**Values of maximum atomic spin moment and maximum gap near the Fermi level calculated for point defects in crystals that contain mercury**

For 6 point defects in crystals that contain mercury, the maximum atomic spin moment and maximum gap near the Fermi level were calculated with HSEsol. The calculations were performed with VASP 6.6.1, and the results are collected in the table. The crystal structures were relaxed beforehand with PBE.

| crystal | crystal structure | defect | max. spin moment of an atom (μB) | max. gap near the Fermi level (eV) |
|---|---|---|---|---|
| Cs2HgO2 | I4/mmm | Cs vacancy, −2% biaxial strain in the (001) plane, cell of 24 atoms | 0.14 | 3.219 |
| Mg3HgO4 | Cmmm | Hg vacancy, cell of 31 atoms | 0.23 | 1.697 |
| MgHgS2 | R3m | Hg vacancy, cell of 27 atoms | 0.23 | 1.338 |
| MnHgTe2 | P-4m2 | Al-doped, cell of 32 atoms | 4.39 | 1.103 |
| CuHgSBr | Pmma | 12.5% Se | 0.23 | 0.877 |
| CdHgSeS | R3m | Hg vacancy, cell of 27 atoms | 0.12 | 0.736 |

The maximum atomic spin moment is largest for Al-doped MnHgTe2 (4.39 μB) and smallest for the Hg vacancy in CdHgSeS (0.12 μB). Within this set, the maximum gaps near the Fermi level and maximum atomic spin moments show no evident correlation.